This entry collects outward shift of the neighbours, maximum shift of a host atom and density of states near the Fermi level of 10 silicon vacancies in crystals that contain silicon, each obtained with PBEsol in the unnamed code.

```
crystal      crystal structure                                                                                defect  mean outward shift of neighbours (Å)  max. shift of a host atom (Å)  DOS within 0.4 eV of the Fermi level (states/eV per atom)
TiPtSi2                     Pm                                            Si vacancy (site 1 of 8), cell of 31 atoms                                 -0.02                          0.215                                                      0.659
WSiC2                      R3m                                                          Si vacancy, cell of 27 atoms                                  0.28                          0.309                                                      0.378
Si7C                        Cm  Si vacancy (site 6 of 7), −0.75% biaxial strain in the (001) plane, cell of 31 atoms                                  0.11                          0.577                                                      0.217
Si5Sn2                     R3m                                           Si vacancy (site 1 of 10), cell of 41 atoms                                 -0.42                          0.455                                                      0.178
Ni3PdSi2Ge2                 Pm                                            Si vacancy (6-fold site), cell of 31 atoms                                  0.02                          0.153                                                      0.317
PdPt5Si5Ge                P4mm                                            Si vacancy (site 3 of 5), cell of 47 atoms                                  0.09                          0.122                                                      0.163
HfTiSi4                   C2/m                            Si vacancy (next to 2 Hf, 2 Si and 4 Ti), cell of 35 atoms                                 -0.06                          0.436                                                      0.269
ZrHf3Ti4Si8                 Pm                                            Si vacancy (site 6 of 8), cell of 31 atoms                                 -0.04                          0.086                                                      0.473
HfSi2                     Cmcm                                  Si vacancy (next to 4 Hf and 4 Si), cell of 29 atoms                                 -0.01                          0.074                                                      0.251
Nb2Si3C5                  Imm2                                            Si vacancy (site 2 of 2), cell of 29 atoms                                  0.30                          0.306                                                      0.304
```

- Knowing the maximum shift of a host atom of a crystal here says little about its density of states near the Fermi level.
- The maximum shifts of a host atom span 0.074 Å (the Si vacancy in HfSi2) to 0.577 Å (the Si vacancy in Si7C).
- The mean maximum shift of a host atom is 0.397 Å for the 3 crystals that contain carbon and 0.220 Å for all others.